**Maximum gap near the Fermi level, outward shift of the neighbours and maximum shift of a host atom of point defects in crystals that contain silicon**

Using GPAW, the maximum gap near the Fermi level, outward shift of the neighbours and maximum shift of a host atom of the 7 point defects in crystals that contain silicon collected in this table were computed with r2SCAN.

\begin{tabular}{lrrrrr}
\hline
crystal & crystal structure & defect & max. gap near the Fermi level (eV) & mean outward shift of neighbours (Å) & max. shift of a host atom (Å) \\
\hline
SiGe2 & Pmn2\_1 & Si-on-Ge antisite (next to 4 Ge), cell of 24 atoms & 0.836 & -0.04 & 0.0 \\
Mg8SiGe3 & Pm-3m & Mg vacancy, cell of 23 atoms & 0.476 & 0.05 & 0.1 \\
HfSiC2 & R3m & Si-on-Hf antisite, cell of 28 atoms & 1.621 & -0.18 & 0.2 \\
SiC & P6\_3mc & C-on-Si antisite (site 2 of 2), cell of 32 atoms & 1.779 & -0.17 & 0.2 \\
SiO2 & P2\_13 & Si vacancy (site 1 of 2), cell of 23 atoms & 4.206 & 0.17 & 0.5 \\
Si2GeSnO8 & Immm & O vacancy (next to 2 Si), cell of 35 atoms & 2.898 & 0.15 & 0.8 \\
Si7Ge3 & C2 & Ge-on-Si antisite (site 3 of 4), cell of 30 atoms & 0.774 & 0.04 & 0.0 \\
\hline
\end{tabular}

- Across the table, the maximum gap near the Fermi level ranges from 0.476 eV for the Mg vacancy in Mg8SiGe3 to 4.206 eV for the Si vacancy in SiO2.
- Crystals with a larger maximum shift of a host atom tend to have a larger maximum gap near the Fermi level as well.
- Compared with the Si-on-Ge antisite in SiGe2, the Mg vacancy in Mg8SiGe3 has a larger maximum shift of a host atom (0.1 Å vs. 0.0 Å) and still a smaller maximum gap near the Fermi level (0.476 eV vs. 0.836 eV), contrary to the trend.
- A mean maximum gap near the Fermi level of 1.246 eV is found for the 4 entries that contain germanium, while the remaining entries give 2.535 eV.